Bulk modulus, elastic constant C33, elastic constant C13 and elastic constant C44 in a set of crystals that contain mercury

We calculated the bulk modulus, elastic constant C33, elastic constant C13 and elastic constant C44 of 15 crystals that contain mercury with PBEsol, using the unnamed code, and the results are collected in the table.

```
crystal	structure	bulk modulus (GPa)	C33 (GPa)	C13 (GPa)	C44 (GPa)
In2HgTe4	I-42m	28.03	38.3	20	18
HgZnTe2	P6_3mc	44.66	81.5	29	16
Cd3HgTe3S	R3m	43.65	63.6	30	13
Cd3HgTe2Se2	P3m1	45.62	74.1	32	12
Hg6Te3Se2S	P3m1	45.96	77.0	32	11
HgPbSeS	P4/mmm	61.45	137.8	36	16
Hg3TeS2	P3m1	51.19	84.7	37	11
Zn2CdHgSe4	R3m	56.50	101.1	39	17
AlAgHg2Te4	I-42m	45.68	56.5	39	22
Hg6SeS5	P3m1	57.94	91.1	42	13
MgCd2HgSe4	I-42m	50.39	62.5	45	22
Zn2CdHgS4	R3m	67.25	123.5	47	20
ZnHgS2	P3m1	66.67	126.2	48	20
GaCuHg2S4	I-4	72.00	87.3	62	34
Ti4HgPbC2	P-6m2	140.36	254.8	65	72
```

On the whole, crystals with a higher bulk modulus also have a higher elastic constant C13, though the pattern is not without exceptions. HgPbSeS does not fit this tendency: its bulk modulus is higher than that of MgCd2HgSe4 (61.45 GPa against 50.39 GPa), yet its elastic constant C13 is lower (36 GPa against 45 GPa). The mean bulk modulus is 43.54 GPa for the 7 crystals that contain tellurium and 71.57 GPa for all the others.